### Point defects in crystals that contain niobium: distance to the site's neighbours and change in volume per atom

For each of 17 point defects in crystals that contain niobium, distance to the site's neighbours and change in volume per atom are given. These were obtained with SCAN, run in VASP.

| crystal | crystal structure | defect | mean distance to neighbours (Å) | change in volume (%) |
|---|---|---|---|---|
| Nb3Al | Pm-3n | 12.5% Mg | 2.97 | 0.6 |
| Ta3Nb2 | C2/m | Pb-doped, cell of 25 atoms | 2.96 | 1.2 |
| NbCr2 | cubic Laves | 25% Ta | 2.88 | -0.4 |
| NbAl | Cmmm | 16.7% Zn | 2.86 | -0.8 |
| Nb3Al2Mo3 | Pmm2 | 25% Ge | 2.81 | -0.5 |
| Nb2PN | P6_3/mmc | 25% Se | 2.78 | 2.5 |
| Nb4NiSi | P4/mcc | Pt-doped, cell of 24 atoms | 2.65 | 1.6 |
| NbPbS2 | P6_3/mmc | 25% Se | 2.60 | 2.7 |
| NbS | WC type | 25% Ta | 2.51 | -0.6 |
| Ta3Nb5N8 | P3m1 | 12.5% O | 2.30 | 0.4 |
| HfNbWC3 | P3m1 | 16.7% N | 2.29 | -0.2 |
| NbN | WC type | Zr-doped, cell of 36 atoms | 2.27 | 0.7 |
| Ta5NbC6 | P2/m | Hf-doped, cell of 24 atoms | 2.26 | 0.8 |
| NbWCN | P3m1 | 25% Ta | 2.23 | -0.1 |
| ZrTi3Nb2N6 | P4/mmm | 16.7% C | 2.16 | 0.7 |
| NbO | Pm-3m | 16.7% W | 2.07 | -1.3 |
| NbCrO4 | I-4m2 | 25% N | 1.96 | 0.4 |

Of all entries, Nb3Al with 12.5% Mg has the largest distance to the site's neighbours (2.97 Å) and NbCrO4 with 25% N the smallest (1.96 Å). No consistent trend links the change in volume per atom to the distance to the site's neighbours across these crystals.